Change in volume per atom and distance to the site's neighbours of point defects in crystals that contain silicon

Below are change in volume per atom and distance to the site's neighbours for 20 point defects in crystals that contain silicon. Every value is a calculated result. The calculations used PET-OMat-S and were run in UPET.

\begin{tabular}{lrrrr}
\hline
crystal & crystal structure & defect & change in volume (\%) & mean distance to neighbours (Å) \\
\hline
NbSi2 & P6\_422 & Zr-doped, cell of 27 atoms & 1.265 & 2.766 \\
MgSiO3 & C2/m & 16.7\% Sb & 10.118 & 2.366 \\
Ni5Pt3Si8 & Pm & 10\% Pd & 1.349 & 2.631 \\
Ti3TaSi4 & Pmmm & 12.5\% As & 1.791 & 2.827 \\
Pt2SiGe & Pm & 12.5\% Sb & 1.724 & 2.801 \\
CoNi3Si8 & Cmmm & 12.5\% Ge & 2.438 & 2.590 \\
Si & C2/m & 6.25\% Al & 2.123 & 2.454 \\
Si7Ge & C2/m & 3.57\% In & 1.988 & 2.562 \\
NiIrSi2 & Pmn2\_1 & 12.5\% Pt & 1.226 & 2.658 \\
SiC & wurtzite & B-doped, cell of 36 atoms & 1.375 & 1.938 \\
CoSi & R3 & 25\% Fe, +1.6\% biaxial strain in the (111) plane & -0.032 & 2.541 \\
SiGe & zinc blende & 3.7\% Ga & 0.341 & 2.440 \\
TiSi2 & Fddd & 25\% Sn, −3\% biaxial strain in the (010) plane & 10.173 & 2.750 \\
Si7Ge4C & Cm & 25\% Ga & -0.024 & 2.418 \\
Si3Ge5 & Cm & 16.7\% Sb & 4.906 & 2.637 \\
CaSi2 & R-3m & 12.5\% Sc & -2.548 & 2.941 \\
Ni3IrSi4 & Pm & 25\% Al & 0.148 & 2.518 \\
Ca3SiO & Imma & 12.5\% S & 4.175 & 2.601 \\
Ge2SiN4 & P2\_1/m & C-doped, cell of 28 atoms & 1.198 & 1.872 \\
ZnSiO3 & R32 & B-doped, cell of 40 atoms & 2.055 & 2.110 \\
\hline
\end{tabular}

The largest distance to the site's neighbours in the table is that of CaSi2 with 12.5% Sc, 2.941 Å. The smallest is that of C-doped Ge2SiN4, 1.872 Å. No clear tendency links the distance to the site's neighbours to the change in volume per atom in these data. Zr-doped NbSi2 and TiSi2 with 25% Sn stand close together in distance to the site's neighbours, at 2.766 Å and 2.750 Å. In change in volume per atom they are clearly apart, at 1.265 % and 10.173 %.